In this table you will find 13 crystals of space group Pm-3m. I computed their bulk moduli with LDA, running the unnamed code. One column differs from the others: the mean atomic mass is given by the formula, not by the calculations.

| crystal | mean atomic mass (u) | bulk modulus (GPa) |
|---|---|---|
| MoTc3 | 96.7 | 323 |
| ZrIr3 | 167.0 | 313 |
| ScIr3 | 155.4 | 289 |
| RuSi | 64.6 | 289 |
| TiCo3 | 56.2 | 262 |
| Co3InN | 61.1 | 247 |
| Ni3SnN | 61.8 | 218 |
| ErPt3 | 188.1 | 213 |
| Fe3Ge | 60.0 | 207 |
| Cu3Pd | 74.3 | 199 |
| SrCoO3 | 38.9 | 191 |
| Al3V | 33.0 | 130 |
| ZrAl3 | 43.0 | 114 |

The bulk modulus ranges from 114 GPa for ZrAl3 up to 323 GPa for MoTc3. On the whole, crystals with a higher bulk modulus also have a higher mean atomic mass, though the rule is not strict. Compare TiCo3 and Cu3Pd. The bulk modulus is 262 GPa for TiCo3 and 199 GPa for Cu3Pd, the mean atomic mass 56.2 u and 74.3 u. Here the crystal with the higher bulk modulus has the lower mean atomic mass, contrary to the trend.